**Computed formation energy, density and volume per atom of crystals of space group P3m1**

Calculations with r2SCAN in the unnamed plane-wave code supplied the formation energy, density and volume per atom of the 10 crystals of space group P3m1 shown in the table. Calculations of this kind do not establish whether all of these crystals can be synthesized, and some of them exist only as theoretical structures.

| crystal | formation energy (eV/atom) | density (g/cm³) | volume per atom (Å³) |
|---|---|---|---|
| HfNbV2N4 | -1.301 | 9.06 | 9.840 |
| ZrTiWN3 | -1.228 | 9.63 | 10.492 |
| Al6AsPN4 | -0.955 | 3.31 | 13.537 |
| Ta2Nb2CN | -0.808 | 11.57 | 13.729 |
| InCuO2 | -0.994 | 6.34 | 13.768 |
| Al2CuRh | -0.231 | 6.55 | 13.969 |
| Zr3Ta3Al2C4 | -0.783 | 8.75 | 14.528 |
| Al2GaB3P6 | -0.276 | 2.97 | 15.916 |
| TiMoSi | -0.045 | 5.97 | 15.949 |
| TiIn2Ag | 0.096 | 7.69 | 20.808 |

In most pairs of crystals, the one whose volume per atom is larger also has the higher formation energy. Take InCuO2 and Al6AsPN4. The volume per atom of InCuO2 is larger, 13.768 Å³ against 13.537 Å³, but its formation energy, -0.994 eV/atom, is lower than that of Al6AsPN4, -0.955 eV/atom. Ta2Nb2CN and Al2CuRh have nearly the same volume per atom (13.729 Å³ and 13.969 Å³) but clearly different values of the formation energy, at -0.808 eV/atom and -0.231 eV/atom. The volume per atom ranges from 9.840 Å³ for HfNbV2N4 to 20.808 Å³ for TiIn2Ag.